We calculate the density, mean nearest-neighbour distance and band gap of 11 crystals with the half-Heusler structure. We use PW91 and run the calculations in VASP 6.6.1. The table below shows the results. The mean atomic mass is not a calculated result. It follows from the formula alone.

| crystal | density (g/cm³) | mean nearest-neighbour distance (Å) | band gap (eV) | mean atomic mass (u) |
|---|---|---|---|---|
| KLiO | 2.1 | 2.5339 | 2.4 | 21 |
| KNaO | 2.3 | 2.6404 | 1.7 | 26 |
| ZrPtGe | 9.9 | 2.6913 | 1.2 | 120 |
| HfPtGe | 12.5 | 2.6776 | 1.1 | 149 |
| TiNiGe | 6.5 | 2.4554 | 0.6 | 60 |
| ZrNiSn | 7.7 | 2.6651 | 0.5 | 90 |
| ZrPdSn | 8.0 | 2.7692 | 0.5 | 105 |
| TiNiSn | 7.1 | 2.5777 | 0.4 | 75 |
| ScPdSb | 7.0 | 2.7640 | 0.3 | 91 |
| KCuO | 3.9 | 2.5430 | 0.0 | 40 |
| KAgO | 4.7 | 2.6500 | 0.0 | 54 |

Compare KNaO with KAgO. The mean nearest-neighbour distance is almost equal (2.6404 Å and 2.6500 Å). The band gap is not (1.7 eV and 0.0 eV). We find no clear link between the mean nearest-neighbour distance and the band gap in these crystals.